Table of calculated lattice parameter a and density for crystals of space group I4/m that contain tungsten

Calculations with LAMMPS at the EAM level yielded the lattice parameter a and density reported below for 7 crystals of space group I4/m that contain tungsten. Unlike the other columns, the mean atomic mass was obtained from the formula rather than from the calculations.

```
crystal   a (Å)  density (g/cm³)  mean atomic mass (u)
Ta4W     7.3284            17.21                181.53
AgW4     7.2188            16.95                168.65
W4Mo     7.0815            17.39                166.26
WMo4     7.0587            11.99                113.53
Au4W     6.4697            18.58                194.34
Pt4W     6.2513            20.45                192.83
Pd4W     6.2450            13.02                121.90
```

The lattice parameter a ranges from 6.2450 Å for Pd4W to 7.3284 Å for Ta4W. In this set of crystals, knowing the lattice parameter a gives little indication of the density. Although W4Mo and WMo4 have nearly the same lattice parameter a (7.0815 Å and 7.0587 Å), their densities differ clearly, at 17.39 g/cm³ and 11.99 g/cm³.